## Calculated density, degree of spin polarisation near the Fermi level and volume per atom for crystals that contain oxygen

Here you find calculated density, degree of spin polarisation near the Fermi level and volume per atom for 13 crystals that contain oxygen. The method is optB88-vdW, and the program is SIESTA.

```
crystal    structure  density (g/cm³)  degree of spin polarisation (%)  volume per atom (Å³)
TiMoPb2O6      Fm-3m              8.5                               12                  12.7
CaIrO3          Cmcm              8.1                                7                  11.5
Ba2TaRuO6     P4/mmm              7.9                               21                  13.7
TiTaN2O         Fmmm              7.8                               90                  11.6
CaRu2PbO6      I-42m              7.4                               38                  12.2
BaCaRu2O6      I-42m              6.3                               29                  12.5
Zn2CdCuO4         Pm              6.0                               91                  12.8
SrCaRu2O6      I-42m              5.9                               32                  12.0
V2AgSbO6          R3              5.5                              100                  12.9
MnO        rock salt              5.4                               39                  10.9
FeCoO4          P2/m              5.0                               71                   9.9
CoH2O2         P-3m1              4.0                              100                   7.7
FeClO           Pmmn              3.7                               40                  16.3
```

For Zn2CdCuO4 and SrCaRu2O6, the density is close: 6.0 g/cm³ versus 5.9 g/cm³. The degree of spin polarisation near the Fermi level is not close: 91 % versus 32 %. As a rule, a higher density comes with a lower degree of spin polarisation near the Fermi level. There may be exceptions. The trend is not strict. For TiTaN2O the density is 7.8 g/cm³, for SrCaRu2O6 it is 5.9 g/cm³. So TiTaN2O has the higher density. But the degree of spin polarisation near the Fermi level of TiTaN2O (90 %) is higher than that of SrCaRu2O6 (32 %). 4 crystals in the table contain calcium. Their mean degree of spin polarisation near the Fermi level is 26 %. For the others, the mean is 63 %.